# Transverse speed of sound, formation energy, longitudinal speed of sound and bulk modulus across a set of crystals that contain caesium

Using SevenNet 0.13.0 with SevenNet-0, the transverse speed of sound, formation energy, longitudinal speed of sound and bulk modulus were calculated for 14 crystals that contain caesium, and the results are gathered in the table. It is worth keeping in mind that such calculations say nothing about whether every one of these crystals can be made. Some are known only on paper.

```
crystal                 structure  transverse speed of sound (km/s)  formation energy (eV/atom)  longitudinal speed of sound (km/s)  bulk modulus (GPa)
CsLaPb2O6                  P4/mmm                             2.610                     -1.5990                                4.69              104.17
CsMnH3           cubic perovskite                             2.597                      0.0812                                4.25               42.15
CsLuC2O6                     C2/c                             1.753                     -2.2240                                3.56               38.00
CsKGaAgF6                   F-43m                             1.381                     -2.4221                                3.53               44.19
Cs2SnPbF6                  P4/mmm                             1.766                     -2.4822                                3.50               41.49
CsTiSeO                      Pmm2                             1.486                     -1.6552                                3.40               35.69
Cs2LiLaF6                   Fm-3m                             1.413                     -3.2891                                3.13               32.81
Cs3Mg3BrCl8                    Cm                             1.669                     -2.0036                                3.13               19.13
Cs3Mg3Br5Cl4                  P-1                             1.509                     -1.8838                                2.82               17.55
CsNaPb2F6                      R3                             1.280                     -2.4742                                2.80               30.87
Cs3RbLi2In2Cl12               R3m                             1.264                     -1.7298                                2.59               14.89
CsAuC2N2                      R-3                             1.156                     -0.1822                                2.30               11.75
CsRb3I2Br2                 I4/mmm                             0.921                     -1.7395                                2.14               11.46
CsRbPdIBr5                   Imm2                             0.771                     -1.0914                                1.73                9.39
```

- Of all entries, CsLaPb2O6 shows the highest bulk modulus, 104.17 GPa, and CsRbPdIBr5 the lowest, 9.39 GPa.
- There is a general trend for the bulk modulus to be higher where the longitudinal speed of sound is higher.
- Not every crystal follows this pattern. Compare CsMnH3 and CsKGaAgF6, whose longitudinal speed of sound values are 4.25 km/s and 3.53 km/s, respectively. Although the longitudinal speed of sound of CsMnH3 is higher, its bulk modulus (42.15 GPa) is lower than that of CsKGaAgF6 (44.19 GPa).